**Calculated lattice parameter b and density of crystals of space group Pm that contain germanium**

Calculations with PET-OMat-S in UPET 0.3.1 give the lattice parameter b and density of the 7 crystals of space group Pm that contain germanium collected in the table.

| crystal | b (Å) | density (g/cm³) |
|---|---|---|
| W3MoSi7Ge | 4.58 | 9.152 |
| Ti4Ni4Si2GeSn | 3.79 | 6.525 |
| Hf2TiSi4Ge | 3.62 | 7.252 |
| CoPd4PtSiGe2 | 3.51 | 10.635 |
| Ni3IrSi2Ge2 | 3.44 | 8.713 |
| ZrSi3Ge2C2 | 3.05 | 4.660 |
| IrRu7Si6Ge2 | 3.00 | 8.980 |

Ordering the crystals by lattice parameter b does not bring any evident order to their density. With a lattice parameter b of 3.05 Å, ZrSi3Ge2C2 is very close to IrRu7Si6Ge2, at 3.00 Å. The density is another matter: 4.660 g/cm³ for ZrSi3Ge2C2, 8.980 g/cm³ for IrRu7Si6Ge2.